Calculated with MACE-MPA-0 in MACE: density, maximum zone-centre phonon frequency without LO shift and shear modulus of 11 crystals of space group Pmm2.

```
crystal     density (g/cm³)  max. phonon at Γ, no LO shift (cm⁻¹)  shear modulus (GPa)
Ir5Re3                 21.7                                   180               197.10
NbW2MoC4               11.8                                   622               172.81
TaMoN2                 12.1                                   568               158.01
ZrTi2NbSi8              4.6                                   406                97.67
BaHf2PbO6               9.0                                   710                79.10
Ta3Nb3Ga2              11.6                                   116                63.63
AlGaPN                  3.8                                   498                44.62
Al3GaSbAs3              4.1                                   330                29.96
Co2PdRuSi8              5.3                                   364                22.20
AlAg6Sb                 8.9                                   188                18.13
RbTiSeO                 3.6                                   356                10.33
```

Mostly, the density is higher in crystals whose shear modulus is higher. Against the trend, AlGaPN has a higher shear modulus than AlAg6Sb, 44.62 GPa against 18.13 GPa, and a density that is lower, 3.8 g/cm³ against 8.9 g/cm³. The same break shows for ZrTi2NbSi8 against Ta3Nb3Ga2. With the higher shear modulus, 97.67 GPa against 63.63 GPa, ZrTi2NbSi8 still has a density that is lower, 4.6 g/cm³ against 11.6 g/cm³.